# Maximum atomic spin moment, volume per atom and formation energy of crystals that contain aluminium

This table lists the maximum atomic spin moment, volume per atom and formation energy of 12 crystals that contain aluminium. All values were calculated with PBE in VASP.

```json
[
  {"crystal": "La2AlCo2", "structure": "P4/mbm", "max. spin moment of an atom (μB)": 0.2, "volume per atom (Å³)": 20.9, "formation energy (eV/atom)": -0.18},
  {"crystal": "MnAl4CoNi4", "structure": "P4mm", "max. spin moment of an atom (μB)": 3.2, "volume per atom (Å³)": 12.1, "formation energy (eV/atom)": -0.53},
  {"crystal": "YMn2Al2", "structure": "Imma", "max. spin moment of an atom (μB)": 0.0, "volume per atom (Å³)": 16.6, "formation energy (eV/atom)": -0.19},
  {"crystal": "SrAl4Co", "structure": "Cmcm", "max. spin moment of an atom (μB)": 0.0, "volume per atom (Å³)": 18.9, "formation energy (eV/atom)": -0.28},
  {"crystal": "V9Al2Ga10", "structure": "C2/m", "max. spin moment of an atom (μB)": 0.0, "volume per atom (Å³)": 15.6, "formation energy (eV/atom)": -0.18},
  {"crystal": "V4Al11Ag", "structure": "P4mm", "max. spin moment of an atom (μB)": 0.0, "volume per atom (Å³)": 15.0, "formation energy (eV/atom)": -0.16},
  {"crystal": "La5Al9Ni6", "structure": "R-3m", "max. spin moment of an atom (μB)": 0.0, "volume per atom (Å³)": 20.0, "formation energy (eV/atom)": -0.27},
  {"crystal": "MnAl10Ni2Mo2", "structure": "Cm", "max. spin moment of an atom (μB)": 2.9, "volume per atom (Å³)": 14.9, "formation energy (eV/atom)": -0.22},
  {"crystal": "HfCr12Al3", "structure": "P4/mmm", "max. spin moment of an atom (μB)": 2.2, "volume per atom (Å³)": 13.5, "formation energy (eV/atom)": 0.08},
  {"crystal": "Gd2ScAlO6", "structure": "P4/mmm", "max. spin moment of an atom (μB)": 6.8, "volume per atom (Å³)": 11.8, "formation energy (eV/atom)": -3.14},
  {"crystal": "ScAl10Ni2", "structure": "Cmcm", "max. spin moment of an atom (μB)": 0.0, "volume per atom (Å³)": 15.5, "formation energy (eV/atom)": -0.29},
  {"crystal": "V2Zn9Al3", "structure": "P-3m1", "max. spin moment of an atom (μB)": 0.0, "volume per atom (Å³)": 16.1, "formation energy (eV/atom)": -0.07}
]
```

As a rule, the volume per atom is smaller where the maximum atomic spin moment is larger. This is a tendency, not a strict law. La2AlCo2 and V9Al2Ga10 go against this tendency. La2AlCo2 has the larger maximum atomic spin moment of the two (0.2 μB against 0.0 μB), yet its volume per atom (20.9 Å³) is larger than that of V9Al2Ga10 (15.6 Å³). The largest volume per atom here is that of La2AlCo2, 20.9 Å³, and the smallest is that of Gd2ScAlO6, 11.8 Å³. Volumes calculated with PBE tend to be a little larger than measured, which makes the densities slightly too low.